## Band gap and maximum zone-centre phonon frequency without LO shift for a set of crystals that contain oxygen

The following values of band gap and maximum zone-centre phonon frequency without LO shift were computed for 10 crystals that contain oxygen. All calculations were performed with HSE06 in the unnamed plane-wave code.

```
crystal   structure  band gap (eV)  max. phonon at Γ, no LO shift (cm⁻¹)
CdO       rock salt           0.90                                 248.7
GeO2         P3_121           5.48                                 971.5
Y3AlO         Pm-3m           0.00                                 415.9
Cu2O          Pn-3m           1.96                                 627.2
KSrNb2O6     P4/mmm           0.00                                 755.2
PdRuO2         R-3m           0.00                                 704.5
LaCuO2         R-3m           3.87                                 643.1
HfO2         Pca2_1           6.08                                 745.4
ZrO       rock salt           0.00                                 412.5
TaAl2N3O       Immm           0.00                                1051.4
```

No clear relation between the band gap and the maximum zone-centre phonon frequency without LO shift can be seen in this table.